## Data on films that contain tin: ionisation energy, electron affinity and minimum direct gap

For 6 films that contain tin, the ionisation energy, electron affinity and minimum direct gap given here were obtained from rev-vdW-DF2 calculations carried out with VASP. The geometries were taken from an earlier relaxation with r2SCAN.

```
crystal          crystal structure             film  ionisation energy (eV)  electron affinity (eV)  minimum direct gap (eV)
Si3GeSn2(11-20)               P3m1  8.2 Å, H-capped                   4.665                     3.7                     0.99
Si3Sn(100)                    C2/m  9.9 Å, H-capped                   4.862                     3.9                     1.02
GeSnO4(010)                   Cmmm           13.3 Å                   7.634                     6.5                     1.12
Si2Ge3Sn(11-20)               P3m1  8.1 Å, H-capped                   4.673                     3.5                     1.15
SnSiO4(010)                   Cmmm           16.1 Å                   7.343                     5.8                     1.64
SrSnS2(010)                 P2_1/c           17.5 Å                   4.132                     2.5                     1.66
```

In general, a higher ionisation energy goes along with a larger electron affinity in this set. This is not without exceptions. Si2Ge3Sn(11-20), whose ionisation energy of 4.673 eV is higher than that of Si3GeSn2(11-20) (4.665 eV), has an electron affinity of 3.5 eV, which is smaller than the 3.7 eV of Si3GeSn2(11-20). The electron affinity is largest for GeSnO4(010), at 6.5 eV, and smallest for SrSnS2(010), at 2.5 eV.